### Table of lattice parameter c and band gap for crystals of space group R3m that contain iodine

The table lists the lattice parameter c and band gap of 13 crystals of space group R3m that contain iodine, as calculated with PBE+D3(BJ) in GPAW.

```
crystal,c (Å),band gap (eV)
AlCuAsI,21.1260,0.0
MgCuPI,20.4514,0.0
Hg2PI,23.0149,0.0
AlAuPI,19.7216,0.0
Cd2AsI,22.5057,0.0
ZnCdAsI,21.3638,0.0
MoAsI,19.0738,0.0
Hg2AsI,22.9255,0.0
LiInPI,20.3018,0.6
Mg2AsI,21.8860,0.8
Zn2PI,21.2975,0.9
Be2PI,19.9888,1.2
CaMgPI,21.1609,1.8
```

With 23.0149 Å, the lattice parameter c of Hg2PI is the largest in the table. That of MoAsI, 19.0738 Å, is the smallest. The lattice parameter c and the band gap vary largely independently of each other in the table. Nearly equal lattice parameter c (21.1260 Å for AlCuAsI, 21.1609 Å for CaMgPI) does not imply similar band gap here, as the values of 0.0 eV and 1.8 eV show.